This table covers 7 crystals that contain hafnium. The columns give volume per atom, shear modulus, transverse speed of sound and bulk modulus, calculated with PET-OMat-S in UPET 0.3.1.

```
crystal   structure  volume per atom (Å³)  shear modulus (GPa)  transverse speed of sound (km/s)  bulk modulus (GPa)
HfNb3O8        C2/m                  12.5                82.96                               3.6               210.2
HfInFeCo      F-43m                  15.1                89.54                               2.8               152.9
HfNiN2     I4_1/amd                  10.6                64.12                               2.5               162.0
ZrHfN2     I4_1/amd                  11.9               133.06                               3.6               243.8
Hf4TiB5        Immm                  13.6                67.57                               2.6               167.1
HfAg2WO6         C2                  16.9                15.74                               1.5                59.0
HfTiV2O8         P1                  11.1                96.26                               4.1               187.2
```

Where the shear modulus is higher, the transverse speed of sound is mostly higher too. HfInFeCo and HfNb3O8 break the trend. The shear modulus is higher for HfInFeCo (89.54 GPa) than for HfNb3O8 (82.96 GPa). The transverse speed of sound is lower for HfInFeCo (2.8 km/s) than for HfNb3O8 (3.6 km/s). HfTiV2O8 has the highest transverse speed of sound in the table, 4.1 km/s. The lowest transverse speed of sound belongs to HfAg2WO6, with 1.5 km/s.